### Crystals that contain indium: calculated band gap, effective hole mass, density and mean nearest-neighbour distance

Using the unnamed code with r2SCAN, I calculated the band gap, effective hole mass, density and mean nearest-neighbour distance of 19 crystals that contain indium, as listed below.

```json
[
  {"crystal": "Ga3In2N5 (R3m)", "band gap (eV)": 0.5, "hole mass (mₑ)": 0.288, "density (g/cm³)": 6.489, "mean nearest-neighbour distance (Å)": 1.991},
  {"crystal": "AlInCd2O5 (P6_3/mmc)", "band gap (eV)": 0.8, "hole mass (mₑ)": 3.649, "density (g/cm³)": 6.295, "mean nearest-neighbour distance (Å)": 2.042},
  {"crystal": "InBN2 (Cm)", "band gap (eV)": 1.2, "hole mass (mₑ)": 0.409, "density (g/cm³)": 6.257, "mean nearest-neighbour distance (Å)": 1.733},
  {"crystal": "YInO3 (R3c)", "band gap (eV)": 3.3, "hole mass (mₑ)": 2.113, "density (g/cm³)": 6.148, "mean nearest-neighbour distance (Å)": 2.155},
  {"crystal": "AlGa3In2N6 (P31m)", "band gap (eV)": 1.7, "hole mass (mₑ)": 0.434, "density (g/cm³)": 6.090, "mean nearest-neighbour distance (Å)": 1.949},
  {"crystal": "Sc3GaInN5 (R3m)", "band gap (eV)": 1.5, "hole mass (mₑ)": 0.610, "density (g/cm³)": 5.762, "mean nearest-neighbour distance (Å)": 2.225},
  {"crystal": "Sc4AlGa2InN8 (P2/m)", "band gap (eV)": 1.3, "hole mass (mₑ)": 0.332, "density (g/cm³)": 5.495, "mean nearest-neighbour distance (Å)": 2.124},
  {"crystal": "GaInAs2 (Pmn2_1)", "band gap (eV)": 0.3, "hole mass (mₑ)": 0.064, "density (g/cm³)": 5.447, "mean nearest-neighbour distance (Å)": 2.495},
  {"crystal": "ScAl2In3N6 (P31m)", "band gap (eV)": 1.7, "hole mass (mₑ)": 0.617, "density (g/cm³)": 5.392, "mean nearest-neighbour distance (Å)": 1.984},
  {"crystal": "In3As2P (Imm2)", "band gap (eV)": 0.4, "hole mass (mₑ)": 0.070, "density (g/cm³)": 5.278, "mean nearest-neighbour distance (Å)": 2.589},
  {"crystal": "In2NiF4 (I4/mmm)", "band gap (eV)": 2.2, "hole mass (mₑ)": 1.321, "density (g/cm³)": 5.221, "mean nearest-neighbour distance (Å)": 2.228},
  {"crystal": "AlGa2In2As5 (I-4m2)", "band gap (eV)": 0.8, "hole mass (mₑ)": 0.119, "density (g/cm³)": 5.130, "mean nearest-neighbour distance (Å)": 2.502},
  {"crystal": "Ga2In4As3P3 (P3m1)", "band gap (eV)": 0.4, "hole mass (mₑ)": 0.110, "density (g/cm³)": 5.032, "mean nearest-neighbour distance (Å)": 2.488},
  {"crystal": "Al3In3Sb5As (Pmm2)", "band gap (eV)": 0.8, "hole mass (mₑ)": 0.129, "density (g/cm³)": 4.954, "mean nearest-neighbour distance (Å)": 2.680},
  {"crystal": "ScAlIn4As6 (P3m1)", "band gap (eV)": 0.9, "hole mass (mₑ)": 0.197, "density (g/cm³)": 4.931, "mean nearest-neighbour distance (Å)": 2.593},
  {"crystal": "In5AsP4 (R3m)", "band gap (eV)": 0.7, "hole mass (mₑ)": 0.150, "density (g/cm³)": 4.882, "mean nearest-neighbour distance (Å)": 2.564},
  {"crystal": "AlGa2In3As3P3 (P31c)", "band gap (eV)": 0.6, "hole mass (mₑ)": 0.185, "density (g/cm³)": 4.730, "mean nearest-neighbour distance (Å)": 2.478},
  {"crystal": "Ga2In3P5 (Imm2)", "band gap (eV)": 1.3, "hole mass (mₑ)": 0.204, "density (g/cm³)": 4.528, "mean nearest-neighbour distance (Å)": 2.424},
  {"crystal": "Al3In2As3P2 (R3m)", "band gap (eV)": 1.3, "hole mass (mₑ)": 0.271, "density (g/cm³)": 4.132, "mean nearest-neighbour distance (Å)": 2.462}
]
```

Crystals with a higher density mostly had a smaller mean nearest-neighbour distance. In3As2P and Ga2In3P5 did not fit this. The density of In3As2P was higher (5.278 g/cm³ against 4.528 g/cm³), but its mean nearest-neighbour distance was larger, 2.589 Å against 2.424 Å. Al3In3Sb5As and Al3In2As3P2 broke the trend as well: Al3In3Sb5As had the higher density (4.954 g/cm³ against 4.132 g/cm³), yet its mean nearest-neighbour distance was larger than that of Al3In2As3P2 (2.680 Å against 2.462 Å).